Crystals that contain ruthenium: maximum atomic spin moments

In this section I turn to 10 crystals that contain ruthenium. Their maximum atomic spin moments, as listed below, come from calculations with HSE06 that I carried out in the unnamed code. The crystal structures used here had previously been relaxed with PBE. I have included the mean atomic mass for reference. It is taken from the formula, not computed.

```
crystal              structure  max. spin moment of an atom (μB)  mean atomic mass (u)
Ba3LaRu2O9            P6_3/mmc                              1.45                  59.8
RuSnPb2O6               P4/mmm                              1.14                  73.0
SrRu2PbO6                 Imm2                              1.15                  59.3
Ru2SnPbO6               P4/mmm                              1.09                  62.4
Ba2TiRuO6                Fm-3m                              1.19                  52.0
Ba2Ca2TiRuO8              Amm2                              1.14                  45.1
SrRuO3                  I4/mcm                              1.16                  47.3
RuPbO3        cubic perovskite                              1.11                  71.3
La2AlRuO6               P4/mmm                              0.61                  50.2
Sr2RuSnO6               P4/mmm                              1.16                  49.1
```

The largest maximum atomic spin moment in the table belongs to Ba3LaRu2O9 and the smallest to La2AlRuO6. I have looked for a pattern linking maximum atomic spin moment and mean atomic mass in these data and found none that is clear.